### Mean nearest-neighbour distance, Debye temperature and Young's modulus for crystals of space group P2_1/m

Calculated mean nearest-neighbour distance, Debye temperature and Young's modulus for 9 crystals of space group P2_1/m are given in the table. The calculations used SevenNet-l3i5 as implemented in SevenNet 0.13.0.

```
crystal     mean nearest-neighbour distance (Å)  elastic Debye temperature (K)  Young's modulus (GPa)
MgMnCo2Ag2                                2.514                         291.25                     95
TaNb3N4                                   2.145                         477.84                    263
ZrHfS4                                    2.574                         312.68                     92
ZrHfO4                                    2.072                         329.59                    108
FeCoB2                                    1.950                         603.82                    249
ZrHfSe4                                   2.716                         224.84                     68
VCo2PdSi2                                 2.342                         410.73                    162
YSc2N3                                    2.270                         707.50                    296
HfTi2N3                                   2.139                         599.63                    338
```

The largest mean nearest-neighbour distance in the table belongs to ZrHfSe4 (2.716 Å), and the smallest to FeCoB2 (1.950 Å). Crystals with a larger mean nearest-neighbour distance tend to have a lower Debye temperature, although the trend is not strict. Compare YSc2N3 with ZrHfO4. The mean nearest-neighbour distance is 2.270 Å for YSc2N3 and 2.072 Å for ZrHfO4, so it is larger for YSc2N3, yet the Debye temperature of YSc2N3, 707.50 K, is higher than the 329.59 K of ZrHfO4. Along ZrHfO4 2.072 Å, ZrHfS4 2.574 Å, ZrHfSe4 2.716 Å, where a single element moves down its group, each step gives a larger mean nearest-neighbour distance.